The table below lists the mean nearest-neighbour distance, band gap and electron affinity of 7 sheets that contain molybdenum, calculated with r2SCAN+rVV10 in VASP.

| crystal | form | mean nearest-neighbour distance (Å) | band gap (eV) | electron affinity (eV) |
|---|---|---|---|---|
| MoTe2 | turned 180°, Te over Mo | 2.7231 | 1.1 | 3.9 |
| WMoTe3Se | 2 layers | 2.6285 | 1.2 | 4.0 |
| Mo2SeS3 | 2 layers | 2.4222 | 1.4 | 4.5 |
| MoSe2 | single layer | 2.5297 | 1.6 | 4.0 |
| WMoSe4 | single layer | 2.5295 | 1.6 | 3.9 |
| Hg2MoO4 | 2 layers | 1.9059 | 2.3 | 4.8 |
| CdMoTeO6 | single layer | 1.8605 | 3.6 | 4.7 |

Crystals with a larger electron affinity tend to have a smaller mean nearest-neighbour distance. The trend does not hold for every pair. WMoTe3Se has the larger electron affinity (4.0 eV against 3.9 eV), yet its mean nearest-neighbour distance is larger than that of WMoSe4 (2.6285 Å against 2.5295 Å). For the 4 entries that contain selenium, the electron affinity averages 4.1 eV. For all other entries it averages 4.5 eV.